### Calculated formation energy, density and volume per atom for crystals of three elements

We calculated the formation energy, density and volume per atom of 6 crystals of three elements with PBE, using VASP. The table collects the results. The mean atomic mass is not a calculated result. It follows from the formula.

| crystal | structure | formation energy (eV/atom) | density (g/cm³) | mean atomic mass (u) | volume per atom (Å³) |
|---|---|---|---|---|---|
| TiIrO4 | Pmmm | −1.89 | 7.75 | 50.68 | 10.86 |
| TiVO4 | Cmcm | −2.63 | 3.63 | 27.13 | 12.40 |
| AlB2N3 | R3 | −0.97 | 3.34 | 15.10 | 7.50 |
| Hg4CBr4 | I4/mmm | 0.30 | 8.91 | 126.00 | 23.49 |
| AuPdSi2 | Cmcm | −0.08 | 9.10 | 89.89 | 16.41 |
| Rb3TiF7 | P4/mbm | −3.15 | 3.49 | 39.75 | 18.92 |

Crystals with a higher mean atomic mass mostly have a larger volume per atom too. Compare TiIrO4 and TiVO4. The mean atomic mass of TiIrO4 is higher, 50.68 u against 27.13 u, but its volume per atom is smaller: 10.86 Å³ against 12.40 Å³.